## The formation energy, density and volume per atom of crystals of four elements, calculated

Calculated values of formation energy, density and volume per atom follow for 10 crystals of four elements. Method: PBE. Program: VASP. Unlike the other columns, mean atomic mass follows from the formula alone.

```
crystal      structure  formation energy (eV/atom)  mean atomic mass (u)  density (g/cm³)  volume per atom (Å³)
PdPtSbAs          P3m1                     -0.3403                   125            10.47                 19.75
AlIn5Sb4As2       P3m1                     -0.1468                   103             5.19                 33.03
GeSnSb4Se8          P1                     -0.2261                    94             5.16                 30.10
CsNaCd8P6         Pmmm                     -0.1248                    78             4.98                 25.87
TiMnHg2O6       P4/mmm                     -1.2942                    60             8.65                 11.52
HfSiCN              Cm                     -0.4783                    58             8.65                 11.16
TmMn2B2C        I4/mmm                     -0.2743                    52             7.46                 11.59
ZrTiMo4N6         P3m1                     -0.7397                    51             8.10                 10.37
Ti3V3C2N4         C2/m                     -1.1710                    31             5.58                  9.34
YSc3Al3N7         I4mm                     -1.4549                    29             4.36                 10.95
```

As a rule, though with exceptions, a crystal with a larger volume per atom here also has a higher formation energy. One exception: TiMnHg2O6 has a larger volume per atom than ZrTiMo4N6, 11.52 Å³ against 10.37 Å³, but a lower formation energy, -1.2942 eV/atom against -0.7397 eV/atom. The lowest formation energy is that of YSc3Al3N7, -1.4549 eV/atom. The highest is that of CsNaCd8P6, -0.1248 eV/atom. Taking the 3 crystals that contain titanium, the formation energy averages -1.0683 eV/atom, against -0.4351 eV/atom for the remainder. For TiMnHg2O6 and TmMn2B2C the volume per atom is nearly equal, 11.52 Å³ against 11.59 Å³, whilst the formation energy is -1.2942 eV/atom against -0.2743 eV/atom.

With PBE, calculated volumes usually come out slightly large, which makes the densities slightly low.